### Data for crystals that contain zinc: Young's modulus and transverse speed of sound

Listed here are the Young's modulus and transverse speed of sound of 8 crystals that contain zinc, each value calculated with MACE-MPA-0 in MACE.

| crystal | Young's modulus (GPa) | transverse speed of sound (km/s) |
|---|---|---|
| MgZnAl4O8 (F-43m) | 253 | 4.992 |
| ZnFe3N (Pm-3m) | 206 | 3.226 |
| Mg3Zn2Se5 (Immm) | 91 | 2.704 |
| CdZnS2 (R3m) | 57 | 2.223 |
| Zn6Cd6TeSe2S9 (P31m) | 53 | 2.073 |
| K4ZnAsP (R3m) | 20 | 1.887 |
| SrZn2SbAs (P3m1) | 49 | 1.842 |
| ZnGeCl6 (R-3) | 26 | 1.810 |

In most pairs of crystals, the one with the higher transverse speed of sound also has the higher Young's modulus. One deviation concerns K4ZnAsP and SrZn2SbAs: with 1.887 km/s against 1.842 km/s, K4ZnAsP has the higher transverse speed of sound, yet its Young's modulus, 20 GPa, is lower than the 49 GPa of SrZn2SbAs. Of the crystals listed, MgZnAl4O8 has the highest Young's modulus (253 GPa) and K4ZnAsP the lowest Young's modulus (20 GPa).